Effective electron mass, minimum direct gap and effective hole mass of crystals of space group R-3m

The table lists the effective electron mass, minimum direct gap and effective hole mass of 7 crystals of space group R-3m, calculated with LDA in SIESTA. A relaxation with r2SCAN provides the crystal structures used here. We obtain the mean atomic mass from the formula, not from the calculations.

```json
[
  {"crystal": "NaBiO2", "electron mass (mₑ)": 0.328, "minimum direct gap (eV)": 1.48, "hole mass (mₑ)": 2.56, "mean atomic mass (u)": 66},
  {"crystal": "Ga4Cl7", "electron mass (mₑ)": 0.696, "minimum direct gap (eV)": 2.99, "hole mass (mₑ)": 2.41, "mean atomic mass (u)": 48},
  {"crystal": "KBiO2", "electron mass (mₑ)": 0.340, "minimum direct gap (eV)": 1.66, "hole mass (mₑ)": 2.22, "mean atomic mass (u)": 70},
  {"crystal": "Ga4Br7", "electron mass (mₑ)": 0.509, "minimum direct gap (eV)": 1.99, "hole mass (mₑ)": 1.89, "mean atomic mass (u)": 76},
  {"crystal": "LiBiO2", "electron mass (mₑ)": 0.365, "minimum direct gap (eV)": 1.40, "hole mass (mₑ)": 1.19, "mean atomic mass (u)": 62},
  {"crystal": "Ga4I7", "electron mass (mₑ)": 0.349, "minimum direct gap (eV)": 0.64, "hole mass (mₑ)": 1.17, "mean atomic mass (u)": 106},
  {"crystal": "MgPb3S4", "electron mass (mₑ)": 0.262, "minimum direct gap (eV)": 0.66, "hole mass (mₑ)": 0.19, "mean atomic mass (u)": 97}
]
```

The minimum direct gap ranges from 0.64 eV for Ga4I7 to 2.99 eV for Ga4Cl7. Crystals with a larger minimum direct gap mostly have a larger effective hole mass as well. Ga4Br7 breaks the pattern relative to NaBiO2. Its minimum direct gap is larger (1.99 eV against 1.48 eV), and still its effective hole mass is smaller (1.89 mₑ against 2.56 mₑ).